For 7 crystals that contain boron we compute the elastic constant C13, density and elastic constant C33 with r2SCAN+rVV10, using the unnamed plane-wave code, and collect the results in the table below.

```
crystal  structure  C13 (GPa)  density (g/cm³)  C33 (GPa)
VB2       P6_3/mmc        123            4.868        627
CrB2      P6_3/mmc        117            5.285        723
InBO3         R-3c        124            5.542        202
Ba3BPO3   P6_3/mmc         27            4.726         61
WB2       P6_3/mmc        203           12.506        715
BP             R3m         −1            2.109         24
Pb3BPO3   P6_3/mmc         31            8.222         53
```

A higher density tends to go with a higher elastic constant C13 in this table. Compare Pb3BPO3 with VB2. The density of Pb3BPO3 is higher (8.222 g/cm³ against 4.868 g/cm³), while its elastic constant C13 is lower (31 GPa against 123 GPa). Among these crystals, WB2 has the highest density, 12.506 g/cm³, and BP the lowest, 2.109 g/cm³.